The following values of band gap and ionisation energy were computed for 9 single layers. All calculations were performed with revPBE+D3(BJ) in GPAW. All structures used here had been relaxed beforehand, with PBE+D3(BJ).

```
crystal   band gap (eV)  ionisation energy (eV)
InS                1.93                     6.3
Ge2AsP             1.67                     5.2
GaS                2.59                     6.0
CuAgI2             1.98                     4.8
Bi2S3              1.19                     6.3
CaCdH4O4           3.41                     4.5
Mg2SnBr6           2.94                     6.2
Bi2Te3             1.16                     5.1
MgPb3I8            2.85                     6.0
```

Of the crystals listed, CaCdH4O4 has the largest band gap (3.41 eV), while Bi2Te3 has the smallest band gap (1.16 eV). The band gap and the ionisation energy appear to vary independently of each other in this set.